Formation energy and volume per atom computed for crystals with the Heusler structure that contain germanium

For 10 crystals with the Heusler structure that contain germanium, the formation energy and volume per atom given below were obtained from PET-OMat-S calculations performed with UPET. Only the mean atomic mass is taken directly from the formula rather than from the calculations.

| crystal | mean atomic mass (u) | formation energy (eV/atom) | volume per atom (Å³) |
|---|---|---|---|
| MnRh2Ge | 83.3 | -0.434 | 13.990 |
| VCo2Ge | 60.4 | -0.235 | 12.010 |
| ZnNi2Ge | 63.8 | -0.232 | 12.263 |
| LiCu2Ge | 51.7 | -0.195 | 12.778 |
| ZnCo2Ge | 64.0 | -0.138 | 11.843 |
| InNi2Ge | 76.2 | -0.033 | 14.364 |
| MgCu2Ge | 56.0 | -0.031 | 14.524 |
| NiRuGe2 | 76.3 | -0.013 | 13.753 |
| Co2MoGe | 71.6 | 0.080 | 12.722 |
| Ni2RuGe | 72.8 | 0.093 | 12.457 |

In the present data, the volume per atom gives no reliable indication of the mean atomic mass. The 3 crystals that contain cobalt have a mean volume per atom of 12.192 Å³, compared with 13.447 Å³ for the remainder.